## Calculated change in volume per atom, maximum gap near the Fermi level and distance to the site's neighbours for point defects in crystals that contain silicon

This table collects calculated change in volume per atom, maximum gap near the Fermi level and distance to the site's neighbours for 9 point defects in crystals that contain silicon. The method throughout is r2SCAN, and the program is VASP 6.6.1.

| crystal | crystal structure | defect | change in volume (%) | max. gap near the Fermi level (eV) | mean distance to neighbours (Å) |
|---|---|---|---|---|---|
| SiGe | I-4m2 | In-doped, cell of 30 atoms | 2.0 | 0.590 | 2.5664 |
| Be2SiGeAs4 | I-4 | Te-doped, cell of 32 atoms | 1.9 | 0.714 | 2.5394 |
| Si2Sn | I-4m2 | Al-doped, cell of 30 atoms | -1.2 | 0.388 | 2.4485 |
| Si13Ge3 | Cm | P-doped, cell of 32 atoms | -0.6 | 0.516 | 2.3749 |
| Si5GeN8 | Pm | Se-doped, cell of 28 atoms | 5.5 | 2.543 | 2.2902 |
| SiGe3Sn2N8 | Pm | Bi-doped, cell of 28 atoms | 1.7 | 0.654 | 2.1482 |
| Mg2SiSnO6 | R3 | Ga-doped, cell of 40 atoms | -1.2 | 4.476 | 2.0093 |
| Zn2SiO4 | I-42d | Ge-doped, cell of 28 atoms | 1.7 | 3.109 | 1.7602 |
| Sc2SiGeO7 | Cm | 7.14% N | 1.2 | 2.329 | 1.7260 |

Of the crystals listed, Ga-doped Mg2SiSnO6 has the largest maximum gap near the Fermi level, at 4.476 eV, and Al-doped Si2Sn has the smallest maximum gap near the Fermi level, at 0.388 eV. The maximum gap near the Fermi level and the distance to the site's neighbours tend to run in opposite directions here. Where the maximum gap near the Fermi level is larger, the distance to the site's neighbours is mostly smaller.

One exception is In-doped SiGe. Its maximum gap near the Fermi level is larger than that of Al-doped Si2Sn (0.590 eV against 0.388 eV), yet its distance to the site's neighbours is larger (2.5664 Å against 2.4485 Å). Another case that does not follow the tendency involves Te-doped Be2SiGeAs4 and P-doped Si13Ge3. With 0.714 eV, the maximum gap near the Fermi level of Te-doped Be2SiGeAs4 is larger than the 0.516 eV of P-doped Si13Ge3, while the distance to the site's neighbours of Te-doped Be2SiGeAs4 is larger, 2.5394 Å against 2.3749 Å. Of the crystals listed, 3 contain oxygen. Their mean maximum gap near the Fermi level is 3.305 eV, while that of the others is 0.901 eV.